**Computed shear modulus, longitudinal speed of sound and density for crystals that contain tantalum**

This brief covers 11 crystals that contain tantalum. Their shear modulus, longitudinal speed of sound and density, as listed in the table, were calculated with PBEsol in the unnamed plane-wave code.

```
crystal             shear modulus (GPa)  longitudinal speed of sound (km/s)  density (g/cm³)
TaN (NiAs type)                     231                                6.58           15.510
TaB2 (I4_1/amd)                     217                                7.01           12.433
La2TaN3O (Immm)                      96                                6.16            8.409
Zr2Ta2VN5 (P-6m2)                   188                                7.30           10.301
ScTaPb2O6 (Amm2)                     53                                4.60            8.989
TaNb4CN4 (P3m1)                     207                                7.96            9.577
TaGaN2 (P3m1)                        69                                5.54            9.426
HfTaMoC3 (Imm2)                     206                                6.91           12.329
TaCuW2 (P4mm)                       107                                4.87           16.778
Ti2TaMoSi4 (Pmm2)                    54                                5.99            6.826
TaV2 (cubic Laves)                   40                                4.97           10.720
```

Crystals with a higher longitudinal speed of sound tend to have a higher shear modulus as well. Zr2Ta2VN5 and TaN run against this tendency. The longitudinal speed of sound of Zr2Ta2VN5 is higher (7.30 km/s against 6.58 km/s), yet its shear modulus is lower (188 GPa against 231 GPa). The comparison of Ti2TaMoSi4 with TaCuW2 yields a further exception. Of the two, Ti2TaMoSi4 has the higher longitudinal speed of sound, 5.99 km/s as opposed to 4.87 km/s. Its shear modulus, however, is lower: 54 GPa for Ti2TaMoSi4 against 107 GPa for TaCuW2.